Calculated electron affinity and ionisation energy of films with (001) faces

The table below lists the electron affinity and ionisation energy of 8 films with (001) faces, as I calculated them with r2SCAN in VASP. The crystal structures come from an earlier relaxation with PBEsol.

| crystal | crystal structure | film | electron affinity (eV) | ionisation energy (eV) |
|---|---|---|---|---|
| CdSb(001) | Pbca | 17.1 Å | 3.90 | 4.601 |
| GaN(001) | rock salt | 6.3 Å | 4.64 | 4.724 |
| SiGe(001) | C2/c | 13.9 Å, H-capped | 3.68 | 4.873 |
| MnWO4(001) | P2/c | 7.5 Å | 4.27 | 5.588 |
| HfO2(001) | rutile | 11.2 Å | 1.65 | 5.720 |
| CrO2(001) | P4_2/mnm | 7.2 Å | 6.31 | 6.414 |
| BaCl2(001) | Pnma | 9.4 Å | 1.16 | 7.175 |
| TiO2(001) | P2_1/c | 7.4 Å | 4.75 | 8.053 |

I see no clear relation between the electron affinity and the ionisation energy in this table.